Calculations with PBE in CP2K 2026.2 gave the band gap and formation energy of 8 crystals of space group P2_1/c, which are listed here. The mean atomic mass is not a calculated result but follows from the formula.

| crystal | mean atomic mass (u) | band gap (eV) | formation energy (eV/atom) |
|---|---|---|---|
| IrAs2 | 114 | 0.812 | -0.421 |
| CdNiSb4 | 110 | 0.000 | 0.024 |
| Al9Ir2 | 57 | 0.000 | -0.509 |
| GeSnN2 | 55 | 1.196 | 0.154 |
| Y2ZrCdO6 | 48 | 2.028 | -2.913 |
| Y2Si2O7 | 31 | 4.989 | -3.262 |
| TiGeO4 | 31 | 1.409 | -2.216 |
| RbPH2O4 | 23 | 5.170 | -1.808 |

Crystals with a larger band gap tend to have a lower mean atomic mass. IrAs2 and Al9Ir2 run against this tendency: IrAs2 has the larger band gap (0.812 eV against 0.000 eV), yet its mean atomic mass is higher (114 u against 57 u).